Volume per atom and band gap of crystals that contain sodium

This entry gives volume per atom and band gap for 17 crystals that contain sodium. The values come from PW91 calculations in GPAW. With PW91, calculated band gaps tend to be smaller than measured.

| crystal | structure | volume per atom (Å³) | band gap (eV) |
|---|---|---|---|
| NaBiS2 | P4/mmm | 23.259 | 0.00 |
| Na2ScTe2F | Cmmm | 25.803 | 0.27 |
| NaNbS2 | P6_3/mmc | 18.051 | 0.61 |
| NaScO2 | R-3m | 11.915 | 4.05 |
| NaBiS2 | R-3m | 24.410 | 1.41 |
| NaTaO3 | R-3 | 13.311 | 4.64 |
| Na4H3F | Pm-3m | 13.620 | 3.87 |
| KNaTa2O6 | R3 | 14.527 | 4.48 |
| NaH | rock salt | 14.055 | 3.82 |
| NaCrS2 | R-3m | 18.062 | 1.13 |
| NaAlO2 | Fd-3m | 16.199 | 1.46 |
| Na2HF | P4/mmm | 13.279 | 3.62 |
| NaI | rock salt | 34.739 | 3.60 |
| NaF | rock salt | 12.772 | 6.24 |
| Na2YTe2F | Cmmm | 28.769 | 0.95 |
| Na2Te | antifluorite | 32.780 | 2.05 |
| NaLiCu2Se2 | P4mm | 18.256 | 0.28 |

NaI has the largest volume per atom in the table, 34.739 Å³. NaScO2 has the smallest volume per atom, 11.915 Å³. There is a tendency here. Crystals with a larger volume per atom usually have a smaller band gap.

Compare NaI with NaNbS2. NaI has the larger volume per atom (34.739 Å³ against 18.051 Å³), but its band gap is larger (3.60 eV against 0.61 eV). Crystals that contain tellurium number 3. On average their volume per atom is 29.117 Å³. For the remaining crystals it is 17.604 Å³.